The table below lists the density of states near the Fermi level, band gap, mean nearest-neighbour distance and density of 9 crystals that contain magnesium, all calculated with PBEsol in GPAW.

```
crystal,structure,DOS within 0.2 eV of the Fermi level (states/eV per atom),band gap (eV),mean nearest-neighbour distance (Å),density (g/cm³)
Na4MgCd,I422,0.460,0.0,3.175,2.069
Lu2MgIn,Heusler,0.677,0.0,3.140,8.519
LuMg6Hf,P-6m2,0.625,0.0,3.121,4.666
Li3Mg,Fm-3m,0.537,0.0,2.969,0.930
MgSn,rock salt,0.602,0.0,2.949,4.632
MgTi,CsCl type,0.835,0.0,2.876,3.273
MgZnS2,P4/mmm,0.162,0.0,2.550,3.849
MgTiSe3,Cm,0.209,0.0,2.508,4.661
MgTi4InC2,P-6m2,0.610,0.0,2.337,4.941
```

Of the crystals in the table, Na4MgCd has the largest mean nearest-neighbour distance, 3.175 Å, and MgTi4InC2 has the smallest, 2.337 Å. In this table the density of states near the Fermi level and the mean nearest-neighbour distance show no clear relation to each other. Compare MgSn and MgTi4InC2. The density of states near the Fermi level hardly differs (0.602 states/eV per atom against 0.610 states/eV per atom), while the mean nearest-neighbour distance differs clearly (2.949 Å against 2.337 Å).